**Table of ionisation energy and mean nearest-neighbour distance for films with (110) faces**

Listed here are ionisation energy and mean nearest-neighbour distance for 7 films with (110) faces. The values were obtained from calculations with revPBE in SIESTA.

| crystal | crystal structure | film | ionisation energy (eV) | mean nearest-neighbour distance (Å) |
|---|---|---|---|---|
| TiO2(110) | C2/m | 10.7 Å | 7.1 | 1.84 |
| BP(110) | zinc blende | 8.0 Å | 5.6 | 1.95 |
| Ga2AsN(110) | – | 8 Å, N at the surface | 4.7 | 2.14 |
| CuInS2(110) | I-42d | 5.9 Å | 5.2 | 2.35 |
| Ga2AsP(110) | – | 8 Å, P at the surface | 4.9 | 2.43 |
| BeTe(110) | zinc blende | 13.9 Å | 5.2 | 2.43 |
| GaAs(110) | – | 8 Å, As at the surface | 4.6 | 2.49 |

- Crystals with a higher ionisation energy mostly have a smaller mean nearest-neighbour distance.
- An exception is seen for BeTe(110) and Ga2AsN(110): BeTe(110) has the higher ionisation energy of the two (5.2 eV against 4.7 eV), yet its mean nearest-neighbour distance is larger (2.43 Å against 2.14 Å).
- At the top of the range in mean nearest-neighbour distance stands GaAs(110) with 2.49 Å. At the bottom stands TiO2(110) with 1.84 Å.